## Calculated mean nearest-neighbour distance, formation energy and minimum direct gap of crystals that contain bismuth

Below are mean nearest-neighbour distance, formation energy and minimum direct gap of 12 crystals that contain bismuth, calculated with r2SCAN using VASP.

| crystal | structure | mean nearest-neighbour distance (Å) | formation energy (eV/atom) | minimum direct gap (eV) |
|---|---|---|---|---|
| La2AlBiO6 | C2/m | 2.06 | -2.960 | 3.37 |
| CsBiF4 | R-3m | 2.43 | -2.747 | 5.18 |
| BaNaZrBiO6 | F-43m | 2.25 | -2.442 | 1.93 |
| TaPb2BiO6 | Pmm2 | 2.09 | -1.863 | 1.98 |
| AlCoBi2O6 | R3 | 1.99 | -1.771 | 1.63 |
| LaBi3O8 | Cm | 2.13 | -1.613 | 1.56 |
| Li2BiSbO6 | P4/m | 2.06 | -1.445 | 1.14 |
| CdBiS2Br | C2/m | 2.65 | -0.746 | 2.15 |
| ScAlBiN3 | P3m1 | 2.23 | -0.721 | 1.70 |
| K3Bi | Fm-3m | 3.72 | -0.498 | 0.73 |
| Ag3Bi2SbSe6 | P-3m1 | 2.88 | -0.285 | 0.77 |
| AgHgBiS3 | Cc | 2.48 | -0.268 | 1.64 |

AgHgBiS3 and La2AlBiO6 mark the two ends of the range in formation energy, with -0.268 eV/atom and -2.960 eV/atom. As a rule, the entries with a larger minimum direct gap are those with a lower formation energy. CdBiS2Br and AlCoBi2O6 go against this: CdBiS2Br has the larger minimum direct gap of the two (2.15 eV against 1.63 eV), yet its formation energy is higher, -0.746 eV/atom against -1.771 eV/atom. Likewise, ScAlBiN3 has a larger minimum direct gap than LaBi3O8, 1.70 eV compared with 1.56 eV, while its formation energy is higher, with -0.721 eV/atom for ScAlBiN3 and -1.613 eV/atom for LaBi3O8. The 6 crystals that contain oxygen have a mean formation energy of -2.016 eV/atom, the others one of -0.877 eV/atom. The minimum direct gap barely separates AlCoBi2O6 (1.63 eV) from AgHgBiS3 (1.64 eV), whereas the formation energy does: -1.771 eV/atom against -0.268 eV/atom.